**Crystals of space group Pmn2_1 compared by minimum direct gaps**

For 9 crystals of space group Pmn2_1, we calculated the minimum direct gaps with LDA in Quantum ESPRESSO, and the results are listed in the table. The crystal structures were relaxed beforehand with a different method, PBEsol. The mean atomic mass in the table is not a calculated result. It follows directly from the chemical formula.

\begin{tabular}{lrr}
\hline
crystal & minimum direct gap (eV) & mean atomic mass (u) \\
\hline
GaInSe2 & 1.025 & 85.62 \\
In2SeS & 1.181 & 85.17 \\
GaInS2 & 1.579 & 62.17 \\
Sr2Li2TeC & 0.597 & 54.79 \\
InAlN2 & 1.067 & 42.45 \\
Al2SeS & 1.751 & 41.25 \\
GaAlN2 & 2.953 & 31.18 \\
MgZnO2 & 1.828 & 30.42 \\
AlBN2 & 4.494 & 16.45 \\
\hline
\end{tabular}

As a rule, the crystals with a higher mean atomic mass have a smaller minimum direct gap, though the rule is not strict. The tendency does not hold everywhere. Take In2SeS and Sr2Li2TeC: In2SeS has the higher mean atomic mass, 85.17 u against 54.79 u, but its minimum direct gap of 1.181 eV is larger than the 0.597 eV of Sr2Li2TeC. The largest minimum direct gap in the table belongs to AlBN2, at 4.494 eV, and the smallest to Sr2Li2TeC, at 0.597 eV.